Notes on films with (110) faces: ionisation energy, band gap and electron affinity

Below you find the ionisation energy, band gap and electron affinity for 9 films with (110) faces. The numbers are calculated values. We used HSE06 in VASP. We did not relax the structures with the same method. That step was done with PBEsol.

| crystal | crystal structure | film | ionisation energy (eV) | band gap (eV) | electron affinity (eV) |
|---|---|---|---|---|---|
| NaBr(110) | rock salt | 8.4 Å | 6.900 | 4.9 | 2.022 |
| InN(110) | zinc blende | 10.6 Å | 5.833 | 1.1 | 4.726 |
| AlAs(110) | zinc blende | 18.1 Å | 5.811 | 1.6 | 4.195 |
| SiC(110) | zinc blende | 9.2 Å, H-capped | 5.745 | 3.0 | 2.766 |
| ZnTe(110) | zinc blende | 6.4 Å | 5.689 | 2.2 | 3.486 |
| In2IBr(110) | Amm2 | 9.8 Å | 5.066 | 1.8 | 3.231 |
| GaSb(110) | zinc blende | 8.6 Å | 4.907 | 1.2 | 3.742 |
| SnS(110) | rock salt | 12.2 Å | 4.657 | 1.1 | 3.604 |
| SrO(110) | rock salt | 7.2 Å | 4.046 | 2.8 | 1.221 |

The largest electron affinity belongs to InN(110) (4.726 eV). The smallest electron affinity belongs to SrO(110) (1.221 eV). The band gap and the electron affinity mostly move in opposite directions here. Where the band gap is larger, the electron affinity is usually smaller. Compare AlAs(110) with SnS(110). The band gap is 1.6 eV for AlAs(110) and 1.1 eV for SnS(110). By the tendency, you would expect the opposite of what we find: the electron affinity of AlAs(110) is larger, 4.195 eV against 3.604 eV.